The table lists the shear modulus, Debye temperature, Poisson's ratio and bulk modulus of 11 crystals of three elements, all calculated with PBEsol in the unnamed plane-wave code.

| crystal | structure | shear modulus (GPa) | elastic Debye temperature (K) | Poisson's ratio | bulk modulus (GPa) |
|---|---|---|---|---|---|
| TaWMo2 | P2/m | 123.00 | 385 | 0.30 | 274.2 |
| NbMoSi4 | Cmmm | 159.65 | 706 | 0.18 | 199.9 |
| RuWSi | half-Heusler | 85.64 | 373 | 0.34 | 242.1 |
| Ga4As3P | Amm2 | 45.57 | 354 | 0.24 | 73.0 |
| Na6CdI8 | Fm-3m | 7.97 | 143 | 0.26 | 14.2 |
| YInN2 | P4/mmm | 107.67 | 539 | 0.23 | 166.5 |
| Y2Hf2O7 | C2/m | 30.18 | 296 | 0.37 | 110.5 |
| Ca2Ti2O5 | P4/mmm | 71.73 | 619 | 0.30 | 152.1 |
| Zr2SnO6 | C2 | 7.49 | 174 | −0.08 | 3.9 |
| Ca3GeAs | Pm-3m | 20.16 | 281 | 0.26 | 34.9 |
| SnSiO4 | I4_1md | 87.35 | 599 | 0.32 | 215.2 |

We find the highest bulk modulus for TaWMo2, at 274.2 GPa, and the lowest bulk modulus for Zr2SnO6, at 3.9 GPa. On the whole, the crystals with the higher bulk modulus also have the higher shear modulus. RuWSi and NbMoSi4 break the tendency. The bulk modulus is higher for RuWSi (242.1 GPa, against 199.9 GPa), while the shear modulus is lower for RuWSi (85.64 GPa, against 159.65 GPa). The mean bulk modulus comes to 219.1 GPa for the 3 crystals that contain silicon, against 103.7 GPa for the rest.